## Crystals of space group I-42d: band gaps

For 9 crystals of space group I-42d, the band gaps were calculated with WC using FLEUR, and the results are given below. All structures used here had been relaxed beforehand with PBEsol. The mean atomic mass was not a result of the calculations. It followed directly from the formula.

| crystal | band gap (eV) | mean atomic mass (u) |
|---|---|---|
| ZnSnAs2 | 0.00 | 83.48 |
| HgCdTe2 | 0.00 | 142.05 |
| MgCdSe2 | 1.46 | 73.66 |
| MgCdTe2 | 1.48 | 97.98 |
| AlAgTe2 | 1.07 | 97.51 |
| LiGaTe2 | 1.67 | 82.97 |
| ZnSiAs2 | 1.03 | 60.83 |
| LiInTe2 | 1.46 | 94.24 |
| GaAgSe2 | 0.15 | 83.88 |

Comparing mean atomic mass with band gap for these crystals gave no clear tendency in either direction. Although LiGaTe2 and GaAgSe2 were nearly matched in mean atomic mass (82.97 u against 83.88 u), the band gap came out at 1.67 eV for LiGaTe2 and 0.15 eV for GaAgSe2.